**Survey of carbon-doped crystals that contain arsenic: distance to the site's neighbours and substitution energy**

Each of the 6 carbon-doped crystals that contain arsenic in the table has its distance to the site's neighbours and substitution energy from a calculation with PBEsol, run in the unnamed code.

| crystal | crystal structure | defect | mean distance to neighbours (Å) | substitution energy (eV) |
|---|---|---|---|---|
| OsAs2 | Pnnm | C-doped, cell of 24 atoms | 2.321 | 3.88 |
| In6As5P | P3m1 | C-doped, cell of 48 atoms | 2.229 | 3.27 |
| In6SbAs2P3 | P31m | C-doped, cell of 36 atoms | 2.223 | 3.11 |
| Ga3In4AsP6 | Cm | C-doped, cell of 28 atoms | 2.123 | 3.11 |
| Al3BAs4 | P3m1 | C-doped, cell of 32 atoms | 1.979 | 1.07 |
| BAs | – | C-doped, sheet, cell of 32 atoms | 1.551 | 0.68 |

Of all entries, C-doped OsAs2 shows the largest distance to the site's neighbours and C-doped BAs the smallest distance to the site's neighbours. Crystals with a higher substitution energy mostly have a larger distance to the site's neighbours as well. Among the 3 crystals that contain indium, the mean distance to the site's neighbours is 2.192 Å. The other crystals give a mean of 1.950 Å. Defect energies here are for neutral defects, with atoms exchanged against the pure elements.